This table holds calculated minimum direct gap and effective electron mass for 9 crystals of two elements. The method is r2SCAN+rVV10, the program VASP. The crystal structures come from an earlier relaxation with PBE+D3(BJ).

| crystal | minimum direct gap (eV) | electron mass (mₑ) |
|---|---|---|
| Tl2O (R-3m) | 0.734 | 0.18 |
| HfSe2 (CdI2 type) | 1.669 | 0.44 |
| AuI (P4_2/ncm) | 1.864 | 0.52 |
| Ta2Se5 (Pmmn) | 1.075 | 0.55 |
| Sc2Se3 (R-3m) | 2.064 | 0.55 |
| MoS2 (P6_3/mmc) | 1.822 | 0.56 |
| AuBr (P4_2/ncm) | 1.755 | 0.71 |
| SnCl4 (P2/c) | 2.724 | 0.81 |
| HfCl4 (P2/c) | 4.394 | 2.60 |

Crystals with a larger minimum direct gap mostly have a larger effective electron mass as well. Exceptions exist. For Sc2Se3, the minimum direct gap is 2.064 eV and the effective electron mass 0.55 mₑ, for AuBr they are 1.755 eV and 0.71 mₑ, so the minimum direct gap of Sc2Se3 is larger while its effective electron mass is smaller. Of all entries, HfCl4 has the largest minimum direct gap (4.394 eV) and Tl2O the smallest (0.734 eV).